## Defect formation energy, maximum shift of a host atom and gap between filled and empty levels in a set of oxygen interstitials

This table collects r2SCAN results for the defect formation energy, maximum shift of a host atom and gap between filled and empty levels of 9 oxygen interstitials. I performed the calculations with VASP.

```
crystal  crystal structure                            defect  defect formation energy (eV)  max. shift of a host atom (Å)  gap between filled and empty levels (eV)
MgCN2                 R-3m  O interstitial, cell of 33 atoms                           1.6                           1.12                                      3.52
SrMoO4              I4_1/a  O interstitial, cell of 25 atoms                           1.3                           0.62                                      3.49
SnSiO4                Cmmm  O interstitial, cell of 25 atoms                           1.9                           0.71                                      3.14
Mg2SeS                 R3m  O interstitial, cell of 33 atoms                          −0.7                           0.72                                      2.77
BaTiO3                  Pm  O interstitial, cell of 31 atoms                           1.8                           0.64                                      2.30
AlIn2N3               P3m1  O interstitial, cell of 25 atoms                          −0.4                           0.64                                      0.80
LuNiSb        half-Heusler  O interstitial, cell of 25 atoms                          −1.5                           0.48                                      0.26
Mg2Si         antifluorite  O interstitial, cell of 25 atoms                          −3.3                           0.34                                      0.20
RuGe             CsCl type  O interstitial, cell of 33 atoms                           1.7                           0.36                                      0.00
```

A larger maximum shift of a host atom mostly goes along with a larger gap between filled and empty levels in this set. Compare the O interstitial in Mg2SeS and the O interstitial in SrMoO4. The maximum shift of a host atom of the O interstitial in Mg2SeS is larger (0.72 Å against 0.62 Å), but its gap between filled and empty levels is smaller (2.77 eV against 3.49 eV), contrary to the tendency. At the upper end of the maximum shift of a host atom values lies the O interstitial in MgCN2 with 1.12 Å. At the lower end lies the O interstitial in Mg2Si with 0.34 Å. Defect energies are given for neutral defects, with atoms exchanged with the pure elements.